Listed are 8 crystals of space group Pm with their band gap and formation energy, as calculated with r2SCAN+D3(BJ) in the unnamed code. The mean atomic mass follows directly from the composition and is not a result of the calculations.

```
crystal,band gap (eV),mean atomic mass (u),formation energy (eV/atom)
In2Bi2Te3S3,0.706,112.66,-0.445
Ga2Bi2Te3S3,0.236,103.64,-0.344
Al2Bi2Te3S3,0.678,95.09,-0.511
ReW2MoS8,0.000,75.53,-0.864
GaIn3S4,1.311,67.80,-0.763
ZrTiSe2S4,0.610,53.16,-1.262
ZrHfSi2O8,4.816,37.82,-3.250
Na2C2SN2O,4.366,18.26,-0.734
```

Mean atomic mass and formation energy tend to rise together, a higher mean atomic mass mostly going with a higher formation energy. Although the mean atomic mass of ReW2MoS8 is higher than that of Na2C2SN2O (75.53 u against 18.26 u), its formation energy is lower (-0.864 eV/atom against -0.734 eV/atom). The 3 crystals that contain tellurium have a mean formation energy of -0.433 eV/atom, the others one of -1.375 eV/atom. In the series Al2Bi2Te3S3 -0.511 eV/atom, Ga2Bi2Te3S3 -0.344 eV/atom, In2Bi2Te3S3 -0.445 eV/atom, where one element moves down a group of the periodic table, the formation energy does not change in one direction throughout.